For 8 crystals of three elements, we calculated electronic permittivity and minimum direct gap with PBEsol+D3(BJ) as implemented in VASP 6.6.1, and the results are collected below. Before these calculations, the crystal structures were relaxed with a different method, r2SCAN. The mean atomic mass simply comes from the formula and is not an output of the calculations.

```
crystal   structure  electronic relative permittivity  mean atomic mass (u)  minimum direct gap (eV)
SiCN2        Pmn2_1                               5.6                    17                     2.27
SrCa2As2      P-3m1                               7.4                    64                     1.66
AlCuO2     P6_3/mmc                               5.7                    31                     2.51
Al3InO6         R-3                               3.5                    29                     3.91
MgAl2O4      spinel                               3.1                    20                     5.30
Al3GaO6         R-3                               3.4                    25                     4.94
Ca2SiO4      I4/mmm                               3.8                    25                     5.04
MgZnO2       Pmc2_1                               3.7                    30                     2.03
```

Of all entries, SrCa2As2 has the highest electronic permittivity, at 7.4, and MgAl2O4 the lowest, at 3.1. The electronic permittivity and the minimum direct gap tend to move in opposite directions: where the electronic permittivity is higher, the minimum direct gap is mostly smaller. The tendency does not hold for AlCuO2 and MgZnO2. The electronic permittivity is 5.7 for AlCuO2 and 3.7 for MgZnO2, while the minimum direct gap is 2.51 eV and 2.03 eV respectively, so the minimum direct gap of AlCuO2 is larger. Al3InO6 and Ca2SiO4 form one more exception. Although Ca2SiO4 has the higher electronic permittivity (3.8, compared with 3.5 for Al3InO6), the minimum direct gap of Ca2SiO4 is larger, at 5.04 eV against 3.91 eV.